**Calculated lattice parameter a, elastic constant C12, elastic constant C11 and Poisson's ratio of crystals with the cubic perovskite structure**

This table gives calculated lattice parameter a, elastic constant C12, elastic constant C11 and Poisson's ratio for 9 crystals with the cubic perovskite structure. The method is LDA, and the program is GPAW.

```
crystal  a (Å)  C12 (GPa)  C11 (GPa)  Poisson's ratio
RbPbI3   6.123       4.79      50.51           0.3306
RbCaCl3  5.219      10.55      76.49           0.2968
PbTiO3   3.887     134.67     348.64           0.2826
BaPbO3   4.232      69.82     257.13           0.2652
CaTiO3   3.810     108.14     400.68           0.2611
SrHfO3   4.071      79.29     405.20           0.2563
BaSnO3   4.080      95.50     308.62           0.2394
BaTiO3   3.946     118.94     347.41           0.2360
SrGeO3   3.775     121.70     367.12           0.2175
```

The highest Poisson's ratio belongs to RbPbI3 (0.3306), the lowest Poisson's ratio to SrGeO3 (0.2175). The Poisson's ratio and the lattice parameter a tend to rise together: a higher Poisson's ratio usually comes with a larger lattice parameter a. PbTiO3 and BaSnO3 go against the tendency. With 0.2826 against 0.2394, the Poisson's ratio of PbTiO3 is higher, while its lattice parameter a, 3.887 Å, is smaller than that of BaSnO3, 4.080 Å. The trend also fails for CaTiO3 relative to BaTiO3. Although its Poisson's ratio is higher (0.2611 versus 0.2360), CaTiO3 has a lattice parameter a of 3.810 Å, which is smaller than the 3.946 Å of BaTiO3.